Listed in the table are the band gap and lattice parameter a of 6 crystals of space group P6_3/m, computed with PW91 using the SIESTA code.

```
crystal  band gap (eV)  a (Å)
Sr3InN3           0.37  7.855
Sr3AlN3           0.54  7.640
Sr3GaN3           0.59  7.631
LaI3              2.25  8.760
LaCl3             3.82  7.471
Si3N4             4.08  7.684
```

The band gap ranges from 0.37 eV for Sr3InN3 up to 4.08 eV for Si3N4. If you compare the band gap with the lattice parameter a crystal by crystal, no clear trend appears. Compare Sr3AlN3 0.54 eV, Sr3GaN3 0.59 eV, Sr3InN3 0.37 eV. These crystals differ in one element only, taken from successive periods of the same group, yet the band gap does not move steadily one way.